### Table of volume per atom and formation energy for crystals of space group Cmcm

The following table gives volume per atom and formation energy for 13 crystals of space group Cmcm. The values were obtained with PBE, as implemented in VASP. Only the chemical formula is needed for the mean atomic mass, so it is not a result of the calculations.

| crystal | volume per atom (Å³) | formation energy (eV/atom) | mean atomic mass (u) |
|---|---|---|---|
| Ca2ZnFe2Sn6 | 24.18 | -0.156 | 88 |
| La3ZnNi3 | 21.26 | -0.353 | 94 |
| NdFe5P3 | 13.40 | -0.686 | 57 |
| Er3Fe2Ge3 | 18.91 | -0.627 | 104 |
| Mn2CrPC | 10.55 | -0.245 | 41 |
| NdCr2SiC | 14.76 | -0.301 | 58 |
| YGa4Co | 17.20 | -0.498 | 71 |
| Sm2Ga9Co3 | 16.24 | -0.475 | 79 |
| Ni3BP | 10.36 | -0.187 | 44 |
| Fe2PtB2 | 9.89 | -0.268 | 66 |
| Au2PbP2 | 21.64 | -0.165 | 133 |
| Sc2Al3Fe4B3 | 12.37 | -0.396 | 36 |
| Sc2Mn4Al3C3 | 12.09 | -0.422 | 36 |

A plot of the formation energy against the mean atomic mass would show no clear trend for this set. With nearly equal mean atomic mass, 57 u for NdFe5P3 and 58 u for NdCr2SiC, the two crystals still differ clearly in formation energy, -0.686 eV/atom compared with -0.301 eV/atom. Calculations with PBE typically give slightly larger volumes than measurement, and correspondingly slightly lower densities.